### Crystals of space group Cm that contain sulfur: density and volume per atom

Each row gives one of 15 crystals of space group Cm that contain sulfur. The columns hold the density and volume per atom, as calculated with PET-OMAD-S in UPET.

```
crystal       density (g/cm³)  volume per atom (Å³)
Li2Ga2SeS3              3.350                 20.35
TaNb2VS10               3.809                 22.99
K3NaAg8S6               5.119                 21.55
Zn5CdTeSe3S2            5.212                 23.04
Zn4TeSe2S               5.255                 22.87
GeSnSeS                 5.374                 23.36
Ge2TeS                  5.490                 23.05
Cd4TeSe2S               5.565                 28.62
Cd3Te2S                 5.612                 30.80
Ge5Te2Se2S              5.770                 23.26
ZnPbS2                  5.815                 24.04
HfCu2HgSeS3             6.657                 21.24
MgHg3Se2S2              6.699                 26.28
BiSbTe2S                6.871                 29.87
Hg4TeSe2S               7.949                 29.25
```

The volume per atom is largest for Cd3Te2S, with 30.80 Å³. It is smallest for Li2Ga2SeS3, with 20.35 Å³. A higher density usually goes with a larger volume per atom here. This is a tendency, not a strict rule.

HfCu2HgSeS3 has a higher density than GeSnSeS, at 6.657 g/cm³ against 5.374 g/cm³. Yet its volume per atom is smaller, at 21.24 Å³ against 23.36 Å³. Density in g/cm³ is 1.6605 times the mean atomic mass in u, divided by the volume per atom in Å³.